Below are 13 point defects in crystals that contain nitrogen. The outward shift of the neighbours and maximum shift of a host atom in the table come from GFN1-xTB calculations run in tblite.

```
crystal	crystal structure	defect	mean outward shift of neighbours (Å)	max. shift of a host atom (Å)
Ti3CN2	Immm	Ti vacancy (site 2 of 2), cell of 29 atoms	0.10	0.13
HfTi3CN3	R3m	Ti-on-Hf antisite, cell of 32 atoms	-0.02	0.09
HfTi3C2N2	Pmmm	N vacancy (next to 2 Hf and 4 Ti), cell of 31 atoms	-0.02	0.14
B3AsN2	Imm2	As-on-B antisite (3-fold site), cell of 30 atoms	0.42	0.61
HfTi3N4	Cmmm	N vacancy (next to 1 Hf and 5 Ti), cell of 31 atoms	-0.06	0.13
Si5GeN8	Pm	N vacancy (site 3 of 8), cell of 41 atoms	-0.17	0.45
Hf2Ti6CN7	I4/mmm	Hf vacancy, cell of 31 atoms	0.00	0.12
B2PN	R3m	N vacancy, cell of 51 atoms	-0.42	1.69
InN	I4/mmm	In vacancy, −2.4% biaxial strain in the (001) plane, cell of 31 atoms	0.10	0.24
B3P2N	Imm2	B-on-P antisite, cell of 30 atoms	-0.20	0.23
Ga4As3N	P-43m	As-on-Ga antisite, cell of 32 atoms	0.52	0.52
Ti2CN	R-3m	N vacancy, cell of 31 atoms	-0.02	0.03
Ti4MoN5	C2/m	N vacancy (next to 2 Mo and 4 Ti), cell of 29 atoms	-0.11	0.19
```

For this set, knowing the outward shift of the neighbours tells you little about the maximum shift of a host atom. For the 3 crystals that contain boron, the mean maximum shift of a host atom comes to 0.84 Å, compared with 0.20 Å for all other entries.